### Table: density of states near the Fermi level and volume per atom of crystals of space group R-3m

Entries: 14 crystals of space group R-3m. Columns: density of states near the Fermi level and volume per atom, as calculated with PBE in the unnamed code.

| crystal | DOS within 0.2 eV of the Fermi level (states/eV per atom) | volume per atom (Å³) |
|---|---|---|
| SrHfH6 | 0.1 | 8.425 |
| TaNb4N5 | 0.5 | 10.808 |
| ZrMoN2 | 0.5 | 11.085 |
| Hf3NbC4 | 0.2 | 12.221 |
| Mn2Co4HgGe | 0.8 | 12.567 |
| FePd | 0.9 | 13.944 |
| AlRh | 0.7 | 14.255 |
| FePd4 | 1.2 | 14.810 |
| In2Ni3S2 | 0.5 | 16.619 |
| Nb4WSi5 | 0.7 | 16.808 |
| CuAu4 | 0.3 | 16.940 |
| AgAuPdSn | 0.3 | 18.432 |
| Pd3GePb2 | 0.5 | 19.665 |
| GaSn | 0.5 | 24.139 |

Of all entries, GaSn has the largest volume per atom at 24.139 Å³, while SrHfH6 has the smallest at 8.425 Å³. In this set, the density of states near the Fermi level does not follow the volume per atom in any clear way.